A table of lattice parameter a, elastic constant C12 and longitudinal speed of sound for crystals of the Cu3Au type that contain ruthenium

We start with a table of 11 crystals of the Cu3Au type that contain ruthenium. Its columns show the lattice parameter a, elastic constant C12 and longitudinal speed of sound, each calculated with UPET at the PET-OMat-S level.

| crystal | a (Å) | C12 (GPa) | longitudinal speed of sound (km/s) |
|---|---|---|---|
| Ru3W | 3.859 | 227.4 | 5.950 |
| Ru3Mo | 3.851 | 227.2 | 6.346 |
| Ru3Ge | 3.843 | 221.7 | 4.896 |
| VRu3 | 3.800 | 210.6 | 6.268 |
| TaRu3 | 3.896 | 209.0 | 5.487 |
| Pt3Ru | 3.929 | 193.8 | 4.242 |
| PdRu3 | 3.833 | 186.4 | 6.245 |
| AgRu3 | 3.882 | 186.1 | 5.592 |
| Ni3Ru | 3.599 | 172.9 | 5.705 |
| ZrRu3 | 3.962 | 171.5 | 5.486 |
| Pd3Ru | 3.904 | 146.0 | 4.887 |

As a rule, crystals with a larger lattice parameter a have a lower longitudinal speed of sound, though there are exceptions. Compare Ru3Mo with Ni3Ru. Although Ru3Mo has the larger lattice parameter a of the two (3.851 Å and 3.599 Å), its longitudinal speed of sound of 6.346 km/s is higher than the 5.705 km/s of Ni3Ru. Look at Ni3Ru 3.599 Å, Pd3Ru 3.904 Å, Pt3Ru 3.929 Å. Here one element is replaced by the next one down its group each time, and the lattice parameter a goes up with every step. Compare Ru3Mo with Ru3Ge. Their lattice parameter a is almost identical, at 3.851 Å and 3.843 Å, yet the longitudinal speed of sound is 6.346 km/s for Ru3Mo and 4.896 km/s for Ru3Ge.